The table lists the shear modulus and mean nearest-neighbour distance of 17 crystals of space group P4/mmm, calculated with PET-OMAD-S in UPET.

```
crystal     shear modulus (GPa)  mean nearest-neighbour distance (Å)
WSeO6                       120                                 1.84
MgZr2N3Cl                    93                                 2.21
Al2AsP                       35                                 2.57
NaLiAl2Se4                   34                                 2.61
Ti2FeRe                      79                                 2.61
LiAgCl2                      12                                 2.66
HfAlPd2                      43                                 2.68
YAl2InAs4                    33                                 2.73
Mg4SiSn                      29                                 2.80
Mg4SiPb                      31                                 2.81
Mg4GeSn                      28                                 2.81
Cs2CuAsBr6                   16                                 2.84
LaScP2                       34                                 2.84
Ti2TaBi                      40                                 2.86
NaSc2AgTe4                   25                                 2.92
La2PSe                       22                                 3.00
CsPbI2Cl                      7                                 3.21
```

The mean nearest-neighbour distance ranges from 1.84 Å for WSeO6 to 3.21 Å for CsPbI2Cl. Mean nearest-neighbour distance and shear modulus are negatively correlated in this set: crystals whose mean nearest-neighbour distance is larger mostly have a lower shear modulus. Ti2TaBi and LiAgCl2 run counter to this tendency. With 2.86 Å, Ti2TaBi has a larger mean nearest-neighbour distance than LiAgCl2 with 2.66 Å, but a higher shear modulus: 40 GPa compared with 12 GPa. Ti2FeRe and LiAgCl2 have nearly the same mean nearest-neighbour distance (2.61 Å and 2.66 Å) but clearly different shear moduli (79 GPa and 12 GPa).